## Crystals of space group P3m1 and their density of states near the Fermi level and volume per atom

The table lists 12 crystals of space group P3m1. For each one it gives the density of states near the Fermi level and volume per atom. All values were calculated with PBE in SIESTA 5.4.2.

```
crystal      DOS within 0.2 eV of the Fermi level (states/eV per atom)  volume per atom (Å³)
B2AsN                                                             0.03                 10.01
VW3CN3                                                            0.45                 10.09
HfTaNbN3                                                          0.40                 11.16
AlNiCu                                                            0.57                 12.52
Al4Ni3Cu2Pt                                                       0.53                 14.22
Ir3Mo7                                                            0.95                 15.47
NiRu2Mo2Si4                                                       0.68                 15.52
Ag2AuSb                                                           0.36                 20.25
InNiAuSn                                                          0.54                 20.37
AlGaAuP3                                                          0.34                 21.37
In2Au3SnBi3                                                       0.44                 27.77
InAuSb2                                                           0.60                 33.67
```

The density of states near the Fermi level does not tell you much about the volume per atom here. We see no clear trend. Split the table into two groups. The 3 crystals that contain indium have a mean volume per atom of 27.27 Å³. The rest have a mean of 14.51 Å³.